### Crystals of the Cu3Au type, with calculated lattice parameters a

For 8 crystals of the Cu3Au type, the lattice parameters a given here were computed at the PBEsol+D3(BJ) level using GPAW 26.7.0. Of the quantities listed, the mean atomic mass is the one determined by the formula and not by the calculations.

| crystal | a (Å) | mean atomic mass (u) |
|---|---|---|
| AlCu3 | 3.5896 | 54.4 |
| CuAu3 | 3.9473 | 163.6 |
| Ti3Nb | 4.0069 | 59.1 |
| InAg3 | 4.0755 | 109.6 |
| Ag3Au | 4.0090 | 130.1 |
| Cu3Pd | 3.6171 | 74.3 |
| Ni3Si | 3.4442 | 51.0 |
| CoPd3 | 3.7627 | 94.5 |

The largest lattice parameter a in the table belongs to InAg3 (4.0755 Å), and the smallest to Ni3Si (3.4442 Å). The lattice parameters a and mean atomic masses broadly follow each other: where the lattice parameter a is larger, the mean atomic mass is mostly higher too. A case that does not fit is the comparison of Ti3Nb (lattice parameter a 4.0069 Å, mean atomic mass 59.1 u) with CoPd3 (lattice parameter a 3.7627 Å, mean atomic mass 94.5 u), where the larger lattice parameter a is accompanied by a lower mean atomic mass.